For this table we took 12 crystals that contain hydrogen and ran LDA calculations in VASP 6.6.1 to get their formation energy, mean nearest-neighbour distance, band gap and density.

```
crystal     structure  formation energy (eV/atom)  mean nearest-neighbour distance (Å)  band gap (eV)  density (g/cm³)
KHF2           I4/mcm                      −2.528                                 1.52          7.225             2.67
Na2H2SeO           Pm                      −1.029                                 1.57          2.134             2.73
SnH5CBr3N2       Amm2                      −0.668                                 1.61          0.448             3.43
BaCaH4          P-6m2                      −0.572                                 2.43          0.216             3.72
YH3O3          P6_3/m                      −2.298                                 1.18          3.805             4.13
CrHO2            Cmcm                      −1.849                                 1.58          0.426             4.35
LaYH6O6           P-6                      −2.264                                 1.19          3.733             4.48
LiAgH2       I4_1/amd                      −0.190                                 1.98          0.000             5.67
SrPbH4          P-6m2                      −0.170                                 2.40          0.000             6.88
AlGePbH          P3m1                       0.099                                 2.10          0.000             7.09
Ag2H        CdI2 type                       0.099                                 2.10          0.000            10.30
Hg2H        CdI2 type                       0.323                                 2.38          0.000            13.52
```

As a tendency rather than a strict rule, the crystals with the larger mean nearest-neighbour distances had the smaller band gaps. An exception we marked was BaCaH4. Its mean nearest-neighbour distance of 2.43 Å was larger than the 1.98 Å of LiAgH2, but its band gap of 0.216 eV came out larger than the 0.000 eV of LiAgH2. Looking down the mean nearest-neighbour distance column, BaCaH4 came out on top with 2.43 Å, while YH3O3 was at the other end with 1.18 Å.